Lattice parameter a and formation energy of selected crystals of space group F-43m

The lattice parameter a and formation energy of 10 crystals of space group F-43m were calculated with mBEEF, using VASP, and are collected in the table.

| crystal | a (Å) | formation energy (eV/atom) |
|---|---|---|
| HfSiO4 | 8.145 | −3.389 |
| ZrSiO4 | 8.209 | −3.347 |
| TiSiO4 | 7.851 | −3.198 |
| BaSrZrPdO6 | 8.131 | −2.669 |
| HfInIrRu | 6.381 | −0.681 |
| HfTlIrRu | 6.427 | −0.332 |
| NbVMo2 | 6.254 | −0.095 |
| NbWMo2 | 6.328 | −0.079 |
| TiNbMo2 | 6.336 | −0.059 |
| NbRuMo2 | 6.267 | −0.058 |

Of all the entries, ZrSiO4 has the largest lattice parameter a, at 8.209 Å. The smallest is that of NbVMo2, at 6.254 Å. Crystals with a higher formation energy mostly have a smaller lattice parameter a.

Compare TiNbMo2 with NbVMo2: the formation energy is −0.059 eV/atom and −0.095 eV/atom respectively, so TiNbMo2 has the higher formation energy, yet its lattice parameter a is larger (6.336 Å against 6.254 Å). No monotonic trend in the lattice parameter a appears down the group in TiSiO4 7.851 Å, ZrSiO4 8.209 Å, HfSiO4 8.145 Å. Averaged over the 4 crystals that contain oxygen, the lattice parameter a is 8.084 Å, against 6.332 Å for the rest.